**Elastic constant C11 and Debye temperature of crystals that contain aluminium: calculated values**

Listed below are 11 crystals that contain aluminium with their elastic constant C11 and Debye temperature. These are calculated values, obtained with MACE-MPA-0 in MACE. The column for mean atomic mass requires no calculation, since it follows from the formula.

```
crystal             C11 (GPa)  mean atomic mass (u)  elastic Debye temperature (K)
AlGaO3 (R3m)           341.98                    29                            692
ScAl2InO6 (P-3m1)      289.79                    31                            671
La2AlRuO6 (Fm-3m)      321.26                    50                            431
AlIn2P3 (I-4m2)        135.98                    58                            342
AlGa3Ag4O8 (P-3m1)     229.70                    50                            427
Al2Ga3As2N3 (R3m)      125.57                    45                            340
Sc2TiAlO6 (R32)        265.05                    26                            516
CaHfAl2O6 (P4/mmm)     326.89                    37                            671
VAlCo2 (Heusler)       215.07                    49                            398
AlFeO3 (R3c)           338.51                    26                            694
Al4CuRh (P4/mmm)       205.23                    46                            445
```

The highest Debye temperature belongs to AlFeO3 (694 K), and the lowest Debye temperature to Al2Ga3As2N3 (340 K). The Debye temperature and the elastic constant C11 tend to rise together: crystals with a higher Debye temperature mostly show a higher elastic constant C11. An exception can be seen in Sc2TiAlO6, whose Debye temperature (516 K) is higher than that of La2AlRuO6 (431 K), while its elastic constant C11 (265.05 GPa) is lower than that of La2AlRuO6 (321.26 GPa). For La2AlRuO6 and AlGa3Ag4O8, the Debye temperature hardly differs (431 K against 427 K), while the elastic constant C11 differs clearly (321.26 GPa against 229.70 GPa). Averaged over the 7 crystals that contain oxygen, the Debye temperature is 586 K. For the remaining crystals it is 381 K.